**Crystals with the spinel structure: volume per atom and band gap**

Below are calculated values of volume per atom and band gap for 9 crystals with the spinel structure. The calculations used LDA in SIESTA. Mean atomic masses are taken from the formulas.

```
crystal   volume per atom (Å³)  band gap (eV)  mean atomic mass (u)
Na2LiF4                  12.04          0.000                 18.42
MgAl2O4                   9.30          5.485                 20.32
Mg2GeO4                   9.90          3.166                 26.46
MgGa2O4                  10.29          3.380                 32.54
TiCo2O4                   9.96          0.000                 32.82
Al2HgS4                  19.04          1.636                 54.68
CuRh2S4                  16.28          0.000                 56.80
LiAu2F4                  13.46          0.000                 68.12
CuRh2Se4                 19.24          0.000                 83.61
```

The largest volume per atom here is 19.24 Å³, for CuRh2Se4. The smallest is 9.30 Å³, for MgAl2O4. Crystals with a higher mean atomic mass mostly have a larger volume per atom as well. The tendency has exceptions. Compare Mg2GeO4 with Na2LiF4. The mean atomic mass of Mg2GeO4 is higher, at 26.46 u versus 18.42 u. Its volume per atom, at 9.90 Å³ versus 12.04 Å³, is smaller all the same. Averaged over the 4 crystals that contain oxygen, the volume per atom is 9.86 Å³. Averaged over all others, it is 16.01 Å³.